### Calculated values: net spin moment per atom, density of states near the Fermi level and degree of spin polarisation near the Fermi level of crystals that contain cobalt

Here are net spin moment per atom, density of states near the Fermi level and degree of spin polarisation near the Fermi level of 13 crystals that contain cobalt. Every number comes from an r2SCAN calculation in VASP. Caveat: the calculations say nothing about synthesis. Some of these crystals exist only on paper.

```
crystal        structure  net moment per atom (μB)  DOS within 0.2 eV of the Fermi level (states/eV per atom)  degree of spin polarisation (%)
MnCo2Pb          Heusler                     1.390                                                       0.66                               26
Al4Co2NiIr          Pmmm                     0.158                                                       0.28                               26
Mg2Co3Pt3C2        P-4m2                     0.498                                                       0.31                               27
Co3RuSi3Ge            R3                     0.152                                                       0.37                               50
Co3Ni3Ru             R3m                     1.186                                                       1.14                               55
Mn2AlCo4Ge        P4/mmm                     1.141                                                       0.44                               61
Co6NiPd             Pmm2                     1.491                                                       0.80                               66
Ba2CoCu2Se2O2     I4/mmm                     0.301                                                       0.26                               68
Co3C                R-3c                     0.960                                                       0.71                               70
CoPd           NiAs type                     1.154                                                       0.99                               75
CoCl3          ReO3 type                     0.885                                                       1.64                               81
MnCo           CsCl type                     2.031                                                       0.77                               82
BaSrCo2O6          P-6m2                     0.200                                                       0.38                              100
```

As a rule, density of states near the Fermi level and net spin moment per atom go up together here: a higher density of states near the Fermi level mostly comes with a larger net spin moment per atom. CoCl3 and MnCo2Pb do not fit the tendency. The density of states near the Fermi level of CoCl3 is higher (1.64 states/eV per atom against 0.66 states/eV per atom), while its net spin moment per atom is smaller (0.885 μB against 1.390 μB). Of all entries, MnCo has the largest net spin moment per atom, at 2.031 μB. Co3RuSi3Ge has the smallest, at 0.152 μB. Mean net spin moment per atom: 1.521 μB for the 3 crystals that contain manganese, 0.699 μB for the remaining ones.